### Point defects in crystals that contain tungsten: density of states near the Fermi level and change in volume per atom

We report here the density of states near the Fermi level and change in volume per atom of 11 point defects in crystals that contain tungsten, each calculated with r2SCAN in GPAW.

| crystal | crystal structure | defect | DOS within 0.4 eV of the Fermi level (states/eV per atom) | change in volume (%) |
|---|---|---|---|---|
| RuWO4 | Cmmm | 25% P | 0.4 | 24.474 |
| WMoSi4 | I4_1/amd | Pb-doped, cell of 24 atoms | 0.3 | 5.957 |
| TiRh2W | P4/mmm | 25% Mo | 0.8 | -0.198 |
| ZrW2 | cubic Laves | 25% Sc | 0.6 | -0.303 |
| TiWN2 | P3m1 | 25% O | 0.5 | -0.181 |
| TaW5N6 | P3m1 | 16.7% O | 0.6 | -0.255 |
| W3Mo5 | Pmmm | 16.7% Nb | 0.5 | 0.544 |
| TaWSi4 | C2/m | 25% Nb | 0.2 | 1.057 |
| W2Mo2Si5Ge3 | Amm2 | 16.7% Sn | 0.3 | 2.772 |
| TaW2MoN4 | Amm2 | 25% C | 0.4 | 0.510 |
| WB2 | P6_3/mmc | 12.5% Ga | 0.4 | 11.598 |

Among the crystals listed, the largest change in volume per atom is found for RuWO4 with 25% P, at 24.474 %, while ZrW2 with 25% Sc has the smallest, at -0.303 %. There is a clear tendency for the density of states near the Fermi level to be lower in crystals whose change in volume per atom is larger. For RuWO4 with 25% P and TaWSi4 with 25% Nb, the trend does not hold: the change in volume per atom is 24.474 % for RuWO4 with 25% P and 1.057 % for TaWSi4 with 25% Nb, whereas the density of states near the Fermi level is 0.4 states/eV per atom and 0.2 states/eV per atom, respectively, so the density of states near the Fermi level of RuWO4 with 25% P is higher.